Calculations with PBE, performed in GPAW, yield the maximum atomic spin moment and formation energy of the 10 crystals that contain boron listed below.

| crystal | structure | max. spin moment of an atom (μB) | formation energy (eV/atom) |
|---|---|---|---|
| FePdB | Cm | 2.41 | -0.0571 |
| FeMoB | Fmmm | 1.89 | -0.1953 |
| FeNiB | Cm | 2.10 | -0.2475 |
| Fe3OsB4 | Pm | 1.66 | -0.2511 |
| FeCoB | Pbcm | 2.05 | -0.2744 |
| Mn2AlB2 | Cmmm | 0.40 | -0.4570 |
| ScVIr6B | F-43m | 0.57 | -0.5534 |
| VFeB2 | Amm2 | 1.60 | -0.5591 |
| ScCrB4 | Pmmm | 1.24 | -0.6310 |
| LaNi2BO6 | R32 | 0.74 | -1.4841 |

The largest maximum atomic spin moment in the table belongs to FePdB, with 2.41 μB, and the smallest to Mn2AlB2, with 0.40 μB. The maximum atomic spin moment and the formation energy tend to rise together across the table. An exception is ScCrB4 compared with Mn2AlB2. Although ScCrB4 has the larger maximum atomic spin moment, 1.24 μB against 0.40 μB, its formation energy of -0.6310 eV/atom is lower than the -0.4570 eV/atom of Mn2AlB2.